**Crystals that contain tungsten, with calculated mean nearest-neighbour distance and density**

The table below lists mean nearest-neighbour distance and density for 9 crystals that contain tungsten, calculated with GFN1-xTB in tblite.

| crystal | structure | mean nearest-neighbour distance (Å) | density (g/cm³) |
|---|---|---|---|
| W3MoSe8 | Pmm2 | 2.5261 | 9.3 |
| WSeS | P-3m1 | 2.4531 | 9.1 |
| W4TeS7 | Cm | 2.4398 | 8.6 |
| W2SeS3 | Pmc2_1 | 2.4310 | 8.6 |
| W2SeS3 | P-3m1 | 2.4348 | 8.6 |
| W3MoSe4S4 | P-6m2 | 2.4776 | 8.4 |
| WS2 | P4_2/mnm | 2.3614 | 7.4 |
| W3MoS8 | R3m | 2.4191 | 7.3 |
| VW3S8 | Imm2 | 2.3841 | 7.2 |

The mean nearest-neighbour distance ranges from 2.3614 Å for WS2 to 2.5261 Å for W3MoSe8. In general, the mean nearest-neighbour distance is larger where the density is higher. W4TeS7 and W3MoSe4S4 do not follow the tendency. The density is 8.6 g/cm³ for W4TeS7 and 8.4 g/cm³ for W3MoSe4S4, so higher for W4TeS7, while the mean nearest-neighbour distance of W4TeS7 (2.4398 Å) is smaller than that of W3MoSe4S4 (2.4776 Å).